**Crystals of space group Cmmm that contain bromine: calculated band gaps**

The following table gives calculated band gaps for 7 crystals of space group Cmmm that contain bromine. The calculations used LDA and were carried out in GPAW. Before these calculations, all structures had been relaxed with PBE+D3(BJ). Note for newcomers: the mean atomic mass column comes from the chemical formula, not from the calculations.

```
crystal  band gap (eV)  mean atomic mass (u)
TiBr2F2           0.41                    49
LiAlBr4           2.11                    59
SnBr2F2           0.98                    63
AlCuBr4           0.21                    68
AlAuBr4           0.00                    91
GaAuBr4           0.00                    98
OsI2Br2           0.00                   121
```

Sorting by mean atomic mass and by band gap gives broadly opposite orders, since crystals with a higher mean atomic mass tend to have a smaller band gap. A counterexample: LiAlBr4 (mean atomic mass 59 u, band gap 2.11 eV) and TiBr2F2 (mean atomic mass 49 u, band gap 0.41 eV). The mean atomic mass of LiAlBr4 is higher, yet its band gap is larger.